Volume per atom, minimum optical phonon frequency, minimum direct gap and electronic permittivity of crystals of space group P4/mmm from calculation

For 8 crystals of space group P4/mmm, the volume per atom, minimum optical phonon frequency, minimum direct gap and electronic permittivity listed here were calculated with PBEsol, using VASP 6.6.1.

```
crystal,volume per atom (Å³),min. optical phonon at Γ (cm⁻¹),minimum direct gap (eV),electronic relative permittivity
Rb2ClF,29.80,-61.99,4.8,2.24
RbKIBr,42.09,27.79,4.0,2.75
LuYAl2O6,9.79,-116.32,3.5,4.61
Ca2HfSnO6,13.22,-145.62,3.2,4.29
MgZrAl2O6,9.50,-236.82,2.7,5.20
CaLi4Se2I2,26.09,32.08,2.3,4.21
NaLiTa2O6,12.24,-202.92,2.3,5.28
Cs2PtCl4,35.71,52.54,2.1,2.73
```

At the top of the range in minimum optical phonon frequency stands Cs2PtCl4 with 52.54 cm⁻¹, while MgZrAl2O6, with -236.82 cm⁻¹, sits at the bottom. In general, a higher minimum optical phonon frequency goes together with a larger volume per atom, though not in every case. For LuYAl2O6, the minimum optical phonon frequency of -116.32 cm⁻¹ exceeds the -145.62 cm⁻¹ of Ca2HfSnO6, yet its volume per atom is smaller, 9.79 Å³ against 13.22 Å³, contrary to the trend. Negative values in the phonon table are the conventional way of listing imaginary frequencies. Where they occur, the structure is not stable in the form given.